Results for crystals that contain tellurium: elastic constant C44, band gap and Young's modulus

The table lists elastic constant C44, band gap and Young's modulus for 12 crystals that contain tellurium, calculated with LDA in CP2K 2026.2.

```
crystal        structure  C44 (GPa)  band gap (eV)  Young's modulus (GPa)
K2Te        antifluorite          7          2.139                  18.91
CsKTe       half-Heusler          3          1.790                  11.75
Al4TeSe2S            R3m          9          0.630                  47.73
Al2CuAgTe4         I-42m         30          0.592                  59.32
Cd3HgTe4           P-43m         21          0.294                  40.78
Pb2TeS              R-3m         53          0.278                  83.04
GaAgTe2            I-42d         27          0.248                  52.76
Zn2TeS               R3m         25          0.218                  77.84
Ge2TeS              R-3m         72          0.000                 120.42
Ag2HgSiTe4         I-42m         23          0.000                  42.56
GaGeTe3            P-31m          8          0.000                  38.18
Sn2TeS              R-3m         54          0.000                  85.16
```

The elastic constant C44 is highest for Ge2TeS, at 72 GPa, and lowest for CsKTe, at 3 GPa. Across the table, elastic constants C44 and Young's moduli mostly rise together. Not every pair follows the rule. The elastic constant C44 of Al2CuAgTe4 is higher than that of Zn2TeS, 30 GPa against 25 GPa, yet its Young's modulus, 59.32 GPa, is lower than that of Zn2TeS, 77.84 GPa. Splitting the table gives a mean elastic constant C44 of 43 GPa for the 5 crystals that contain sulfur and 17 GPa for the rest.

LDA usually underestimates band gaps compared with measurement.